### Effective hole mass, volume per atom, density and minimum direct gap of crystals that contain potassium

For 14 crystals that contain potassium, the effective hole mass, volume per atom, density and minimum direct gap were calculated with r2SCAN using VASP. The results are collected in the following table.

```
crystal     structure  hole mass (mₑ)  volume per atom (Å³)  density (g/cm³)  minimum direct gap (eV)
KBe2BH2O3         R32           1.952                  11.1             1.96                    5.612
KTcS4          I4_1/a           1.391                  28.9             2.54                    0.820
KHf2BiO6         Amm2           1.751                  14.0             8.32                    4.427
KLiSnN2         P-4m2           1.777                  17.1             3.73                    1.029
K3SbSe4           R3c           1.312                  32.7             3.52                    1.810
K6ZnCdH10       I-42m           2.179                  18.0             2.17                    4.106
KLaZr2O6         Amm2           1.424                  14.2             5.33                    4.004
K2SnPbCl6      P4/mmm           0.141                  34.9             2.94                    1.491
CsKAgSbCl6      F-43m           0.396                  30.1             3.39                    2.666
KAgI2           P-3m1           0.891                  35.5             4.68                    2.949
K2TaNbO6           C2           1.721                  15.8             4.70                    4.272
K6ZnTe4        P6_3mc           0.857                  39.2             3.12                    1.989
K3BrO           Pm-3m           1.360                  28.1             2.52                    1.354
K3SiH7         P4/mbm           1.591                  13.8             1.66                    3.583
```

In general, the volume per atom is smaller where the effective hole mass is larger. Against this tendency, K6ZnCdH10 has a larger effective hole mass than K3SiH7 (2.179 mₑ and 1.591 mₑ) but a larger volume per atom (18.0 Å³ and 13.8 Å³).